**A look at density of states near the Fermi level, density and volume per atom across crystals that contain phosphorus**

So what's in the table: 13 crystals that contain phosphorus, with density of states near the Fermi level, density and volume per atom for each, worked out using PBE in Quantum ESPRESSO 7.5.

\begin{tabular}{lrrrr}
\hline
crystal & structure & DOS within 0.2 eV of the Fermi level (states/eV per atom) & density (g/cm³) & volume per atom (Å³) \\
\hline
Ta2AsP & Imm2 & 0.14 & 11.61 & 16.733 \\
LiAu2P2 & I4/mmm & 0.23 & 8.31 & 18.506 \\
BaPd2P2 & P4/mmm & 0.27 & 6.47 & 21.143 \\
Zn4P2S & P4/mmm & 0.29 & 4.66 & 18.102 \\
BP & WC type & 0.32 & 3.34 & 10.394 \\
Zn2GeSbP & P4mm & 0.33 & 5.26 & 22.490 \\
Ga2PCl & R-3m & 0.34 & 4.14 & 20.663 \\
Au2PbP2 & Cmcm & 0.34 & 10.18 & 21.642 \\
MoP & P6\_3/mmc & 0.45 & 7.26 & 14.524 \\
CaNi2P2 & I4/mmm & 0.45 & 5.06 & 14.389 \\
MoP & I4\_1md & 0.62 & 7.23 & 14.578 \\
Mn2Pb2AsP & P4mm & 0.63 & 8.24 & 21.166 \\
ZrP2 & P6/mmm & 0.64 & 5.15 & 16.465 \\
\hline
\end{tabular}

Between density of states near the Fermi level and volume per atom there's no clear relation in this table. Of all the crystals listed, ZrP2 comes out with the highest density of states near the Fermi level, 0.64 states/eV per atom, while Ta2AsP has the lowest, 0.14 states/eV per atom.